Each of the 9 crystals that contain sodium below was calculated with PBEsol in Quantum ESPRESSO 7.5, and the table gives the resulting formation energy and electronic permittivity.

| crystal | structure | formation energy (eV/atom) | electronic relative permittivity |
|---|---|---|---|
| NaLiMg2F6 | Amm2 | -3.2155 | 2.03 |
| Na2PtF6 | P-3m1 | -2.0191 | 2.50 |
| Na3LiCl4 | Pm-3m | -1.8313 | 2.66 |
| Na3LiBr4 | Pm-3m | -1.6599 | 3.05 |
| NaIO2F2 | Cmcm | -1.5261 | 2.89 |
| Na2HCl | R-3m | -0.9957 | 2.87 |
| Na5Li3Te4 | P-43m | -0.9020 | 4.59 |
| Na3SbS4 | I-43m | -0.7767 | 5.08 |
| Na4H3I | Pm-3m | -0.3063 | 3.35 |

The electronic permittivity ranges from 2.03 for NaLiMg2F6 up to 5.08 for Na3SbS4. On the whole, the electronic permittivity rises with the formation energy: where the formation energy is higher, the electronic permittivity tends to be higher too.

One case against the tendency: Na2HCl has a formation energy of -0.9957 eV/atom and Na3LiBr4 one of -1.6599 eV/atom, but the electronic permittivity of Na2HCl (2.87) is lower than that of Na3LiBr4 (3.05). The mean electronic permittivity is 2.47 for the 3 crystals that contain fluorine and 3.60 for those that do not.